## Crystals that contain germanium: computed elastic constant C11, density and formation energy

Calculations with SevenNet-0, carried out in SevenNet, give the elastic constant C11, density and formation energy of the 10 crystals that contain germanium listed below.

```
crystal,structure,C11 (GPa),density (g/cm³),formation energy (eV/atom)
Ge11Sn,P3m1,54.85,5.110,0.02
Sc2GeTe4,I-4m2,87.42,5.387,-0.85
Ge9Pb,R3m,49.54,5.544,0.07
SiGeSn2O8,I-4m2,312.67,5.605,-1.84
Ge2Sn4Te5Se,P3m1,51.71,6.008,-0.26
BaSrGe2O6,P4/mmm,246.53,6.415,-2.17
ScRuGe2,Heusler,147.51,7.650,-0.53
Co3NiSiGe,P3m1,272.66,8.366,-0.34
Pd6Si2Ge,P-6,196.35,9.490,-0.64
PtGe,zinc blende,64.28,10.000,-0.11
```

A tendency can be seen for the elastic constant C11 to be lower in crystals whose formation energy is higher. An exception to the tendency is found in Co3NiSiGe and Sc2GeTe4, where the formation energy is higher for Co3NiSiGe (-0.34 eV/atom versus -0.85 eV/atom) while the elastic constant C11 of Co3NiSiGe is higher (272.66 GPa versus 87.42 GPa). Of all the entries, Ge9Pb reaches the highest formation energy and BaSrGe2O6 the lowest formation energy, at 0.07 eV/atom and -2.17 eV/atom respectively.